# Mercury vacancies in crystals that contain tellurium: defect formation energy and maximum gap near the Fermi level

We look at the defect formation energy and maximum gap near the Fermi level of 6 mercury vacancies in crystals that contain tellurium. The numbers are calculated, not measured. The method is PBEsol, and the program is Quantum ESPRESSO.

| crystal | crystal structure | defect | defect formation energy (eV) | max. gap near the Fermi level (eV) |
|---|---|---|---|---|
| Mg2CdHgTe4 | Cm | Hg vacancy, cell of 31 atoms | 2.221 | 1.1 |
| MgCdHgTe3 | Imm2 | Hg vacancy, cell of 29 atoms | 2.050 | 0.8 |
| Cd2HgTe3 | I-4m2 | Hg vacancy, cell of 29 atoms | 1.790 | 0.4 |
| CdHg5Te6 | P1 | Hg vacancy (site 1 of 3), cell of 23 atoms | 1.381 | 0.3 |
| MgZnHg3Te5 | Imm2 | Hg vacancy (site 1 of 3), cell of 29 atoms | 1.873 | 0.2 |
| HgZnTe2 | P3m1 | Hg vacancy, cell of 35 atoms | 1.110 | 0.2 |

Consider the 3 crystals that contain magnesium. Their maximum gap near the Fermi level averages 0.7 eV. For all other crystals, the average is 0.3 eV. The defect formation energy and the maximum gap near the Fermi level tend to go together. A higher defect formation energy mostly comes with a larger maximum gap near the Fermi level. Compare the Hg vacancy in MgZnHg3Te5 with the Hg vacancy in CdHg5Te6. The defect formation energy of the Hg vacancy in MgZnHg3Te5 is higher, 1.873 eV against 1.381 eV. But the maximum gap near the Fermi level of the Hg vacancy in MgZnHg3Te5 is smaller, 0.2 eV against 0.3 eV.

The defects are neutral. Their energies are for atoms exchanged with the pure elements.